Listed below are 6 crystals that contain vanadium together with their heat capacity at 300 K and bulk modulus. Each value is the result of a PET-OMAD-S calculation performed in UPET.

| crystal | isobaric heat capacity at 300 K (J/(K·mol of atoms)) | bulk modulus (GPa) |
|---|---|---|
| ZrV2B6 (R-3m) | 15.69 | 236.4 |
| VW3 (Fm-3m) | 23.52 | 265.6 |
| V2MoB6 (R-3m) | 15.96 | 262.2 |
| TaVN2 (P-6m2) | 18.34 | 311.2 |
| HfV2B6 (R-3m) | 15.66 | 245.7 |
| TiV2B6 (R-3m) | 15.05 | 251.7 |

No crystal in the table exceeds the heat capacity at 300 K of VW3, which is 23.52 J/(K·mol of atoms), and none falls below that of TiV2B6, which is 15.05 J/(K·mol of atoms). A higher bulk modulus mostly goes together with a higher heat capacity at 300 K in this table. Not every pair follows the trend, however. TiV2B6 has a higher bulk modulus than ZrV2B6, with 251.7 GPa compared with 236.4 GPa, but its heat capacity at 300 K of 15.05 J/(K·mol of atoms) is lower than the 15.69 J/(K·mol of atoms) of ZrV2B6. Along the series TiV2B6 15.05 J/(K·mol of atoms), ZrV2B6 15.69 J/(K·mol of atoms), HfV2B6 15.66 J/(K·mol of atoms), in which a single element is exchanged for the one below it in its group, the heat capacity at 300 K shows no steady trend.